**Crystals that contain iron, calculated net spin moment per atom, density of states near the Fermi level and degree of spin polarisation near the Fermi level**

For 10 crystals that contain iron, net spin moment per atom, density of states near the Fermi level and degree of spin polarisation near the Fermi level were calculated with LAK, using VASP 6.6.1. The crystal structures were relaxed beforehand with PBE.

| crystal | structure | net moment per atom (μB) | DOS within 0.2 eV of the Fermi level (states/eV per atom) | degree of spin polarisation (%) |
|---|---|---|---|---|
| FeRu | CsCl type | 2.00 | 0.98 | 84.9 |
| MnFe3 | P4/mmm | 2.82 | 0.66 | 64.1 |
| FeCoPd2 | Pmm2 | 1.40 | 0.60 | 62.5 |
| FeNiPt | Imm2 | 1.41 | 0.57 | 53.6 |
| KTaFeBiO6 | P4mm | 0.35 | 0.28 | 46.8 |
| Fe2CoNi4Pd | C2/m | 1.43 | 0.39 | 35.5 |
| Ca2NbFeO6 | P4/mmm | 0.49 | 0.08 | 25.5 |
| SrFeCO2 | P4/mmm | 0.37 | 0.18 | 23.7 |
| LaFeSO2 | P4/mmm | 0.89 | 0.26 | 21.4 |
| MnFePt6 | P4/mmm | 1.28 | 0.42 | 4.3 |

Where the net spin moment per atom is larger, the density of states near the Fermi level is usually higher too. Compare Fe2CoNi4Pd and FeCoPd2: the net spin moment per atom is larger for Fe2CoNi4Pd (1.43 μB, against 1.40 μB), but the density of states near the Fermi level is lower (0.39 states/eV per atom, against 0.60 states/eV per atom).

The largest net spin moment per atom belongs to MnFe3 (2.82 μB), the smallest to KTaFeBiO6 (0.35 μB). Averaged over the 4 crystals that contain oxygen, the net spin moment per atom is 0.53 μB. The remaining crystals average 1.72 μB.